## Calculated band gap and surface energy of films with (110) faces that contain oxygen

The table lists 7 films with (110) faces that contain oxygen with their band gap and surface energy. All values were calculated with PBE in SIESTA.

| crystal | crystal structure | film | band gap (eV) | surface energy (J/m²) |
|---|---|---|---|---|
| Ba2YTaO6(110) | Fm-3m | 6.0 Å | 2.53 | 1.302 |
| SiO2(110) | I-4 | 12.5 Å | 3.88 | 1.653 |
| HfSiO4(110) | I4_1/amd | 7.0 Å | 4.20 | 1.312 |
| BaWO4(110) | I4_1/amd | 11.3 Å | 4.19 | 0.459 |
| ZrSiO4(110) | I4_1/amd | 9.4 Å | 4.06 | 1.211 |
| Mg2CdO3(110) | I4/mmm | 4.4 Å | 1.42 | 0.761 |
| Ta2O5(110) | Cmmm | 7.4 Å | 2.65 | 0.556 |

SiO2(110) has the highest surface energy in the table, 1.653 J/m². BaWO4(110) has the lowest, 0.459 J/m². Across these crystals, the surface energy says little about the band gap.

Compare Ba2YTaO6(110) (surface energy 1.302 J/m², band gap 2.53 eV) with HfSiO4(110) (surface energy 1.312 J/m², band gap 4.20 eV). The surface energies nearly match, the band gaps do not. The 3 crystals that contain silicon have a mean surface energy of 1.392 J/m². The others have a mean of 0.770 J/m².